In this example, MACE 0.3.16 and MACE-MPA-0 were used to calculate the distance to the site's neighbours, substitution energy and change in volume per atom for 15 point defects in crystals that contain silicon, and the results are collected in the table below.

| crystal | crystal structure | defect | mean distance to neighbours (Å) | substitution energy (eV) | change in volume (%) |
|---|---|---|---|---|---|
| Si3Ge2 | R-3m | P-doped, cell of 30 atoms | 2.39 | −0.15 | −1.214 |
| BaSi2 | P4_132 | Zn-doped, cell of 24 atoms | 2.50 | −0.14 | 0.634 |
| Si3GeO8 | Immm | Al-doped, cell of 36 atoms | 1.89 | 0.03 | 0.561 |
| MgAl2InSi2 | Pmn2_1 | Sb-doped, cell of 24 atoms | 3.03 | 0.03 | 4.079 |
| SiGe2Sn | R3m | Al-doped, +3% biaxial strain in the (0001) plane, cell of 28 atoms | 2.54 | 0.09 | −0.408 |
| RuSi | CsCl type | V-doped, cell of 32 atoms | 2.56 | 0.17 | 0.478 |
| Si3Ge | R-3m | Sb-doped, cell of 32 atoms | 2.58 | 0.56 | 1.290 |
| TaSiC2 | P-4m2 | B-doped, cell of 32 atoms | 2.07 | 1.00 | 0.802 |
| Zn4Si3GeN8 | P1 | C-doped, cell of 32 atoms | 1.81 | 2.55 | 0.635 |
| NiRuSi4 | P4/mmm | Ag-doped, cell of 24 atoms | 2.63 | 2.60 | 1.972 |
| SrSiO3 | cubic perovskite | Ge-doped, cell of 40 atoms | 1.92 | 2.67 | 1.606 |
| W4Si7Ge | Amm2 | In-doped, cell of 36 atoms | 2.71 | 2.87 | 1.460 |
| Si3GeSn2N8 | Pm | Sb-doped, cell of 28 atoms | 2.00 | 3.99 | 4.329 |
| Zn4SiSnO8 | F-43m | P-doped, cell of 56 atoms | 2.20 | 4.85 | 2.285 |
| ZrSiO4 | I4_1/amd | As-doped, cell of 48 atoms | 2.17 | 7.80 | 3.048 |

- As a general pattern, the substitution energy tends to be higher where the change in volume per atom is larger. Some crystals may not follow it.
- Not every pair follows it. Compare Sb-doped MgAl2InSi2 and C-doped Zn4Si3GeN8: the change in volume per atom of Sb-doped MgAl2InSi2 is 4.079 %, that of C-doped Zn4Si3GeN8 is 0.635 %, but for the substitution energy we find 0.03 eV for Sb-doped MgAl2InSi2 and 2.55 eV for C-doped Zn4Si3GeN8, so the substitution energy of Sb-doped MgAl2InSi2 is lower.
- For a further exception, take Zn-doped BaSi2 and Al-doped SiGe2Sn. You would expect Zn-doped BaSi2, with the larger change in volume per atom of 0.634 % against −0.408 %, to follow the trend. Its substitution energy, however, is lower: −0.14 eV for Zn-doped BaSi2 compared with 0.09 eV for Al-doped SiGe2Sn.
- If we average separately, the 4 crystals that contain oxygen reach a mean substitution energy of 3.84 eV, and the rest reach 1.23 eV.

The defects are neutral, and their energies are for atoms exchanged with the pure elements.